A comparison of change in volume per atom and distance to the site's neighbours across point defects in crystals that contain zirconium

Here we consider 9 point defects in crystals that contain zirconium and report their change in volume per atom and distance to the site's neighbours, which were calculated at the CHGNet 0.3.0 level with the chgnet package.

```
crystal    crystal structure                                             defect  change in volume (%)  mean distance to neighbours (Å)
ZrZn2Al               P4/mmm                                             25% Cd                 2.077                           2.9458
ZrSi2                   Cmcm                         Nb-doped, cell of 30 atoms                -1.013                           2.7771
ZrHf3CN3                 R3m                          B-doped, cell of 32 atoms                 0.725                           2.3263
Zr2Hf2C3N               C2/m  25% Nb, +0.8% biaxial strain in the (10-10) plane                -1.139                           2.2918
Zr2HfTiO8               C222                                            12.5% N                 1.193                           2.1059
Ba2ZrTiO6               P4mm                                            8.33% N                 0.663                           2.0874
ZrHf3O8                 Pmm2                                            3.12% N                 0.171                           2.0629
ZrMnF6                 Fm-3m                         Sc-doped, cell of 32 atoms                -2.511                           2.0567
ZrSn3O8                 Immm                         Si-doped, cell of 24 atoms                -4.792                           1.8754
```

The change in volume per atom ranges from -4.792 % for Si-doped ZrSn3O8 to 2.077 % for ZrZn2Al with 25% Cd. Crystals with a larger distance to the site's neighbours tend to have a larger change in volume per atom as well. Not every pair follows this pattern. Although Nb-doped ZrSi2 has a larger distance to the site's neighbours than Zr2HfTiO8 with 12.5% N, 2.7771 Å versus 2.1059 Å, its change in volume per atom of -1.013 % is smaller than that of Zr2HfTiO8 with 12.5% N, which is 1.193 %.